### Overview of formation energy, density and volume per atom in crystals that contain zinc

This table collects 13 crystals that contain zinc. Their formation energy, density and volume per atom were calculated with SIESTA at the PBEsol+D3 level.

```
crystal    structure  formation energy (eV/atom)  density (g/cm³)  volume per atom (Å³)
Zn5Te4Se         I-4                       -0.27              5.7                 26.82
K6ZnCdH10      I-42m                       -0.34              2.3                 16.88
Zn4Te3S         Pmm2                       -0.34              5.5                 25.52
Zn3Te2S        I-4m2                       -0.40              5.6                 24.00
Zn4TeSe3       P-43m                       -0.46              5.5                 23.60
Zn4CdSe4S       Imm2                       -0.60              5.3                 22.62
ZnSiN2           R3m                       -0.88              4.9                 10.33
ZnPbI4          P3m1                       -0.95              6.3                 34.49
Mg5ZnSe6        Cmmm                       -1.21              4.6                 19.78
Mg5ZnS6         Cmmm                       -1.55              3.1                 17.13
MgZnCl4         C2/m                       -1.71              3.1                 20.68
Mg2Zn3O5         R3m                       -2.02              4.6                 11.77
MgZnO2          R-3m                       -2.26              5.4                  9.39
```

There is a general trend in the table for the volume per atom to be larger where the density is higher. The trend does not hold for MgZnO2 and MgZnCl4. MgZnO2 has a higher density than MgZnCl4 (5.4 g/cm³ and 3.1 g/cm³). Its volume per atom of 9.39 Å³ is still smaller than the 20.68 Å³ of MgZnCl4. The density follows from two numbers: the mean atomic mass and the volume per atom. Taking their ratio in u per Å³ and multiplying by 1.6605 gives the result in g/cm³. The largest volume per atom in this set belongs to ZnPbI4 (34.49 Å³). The smallest belongs to MgZnO2 (9.39 Å³).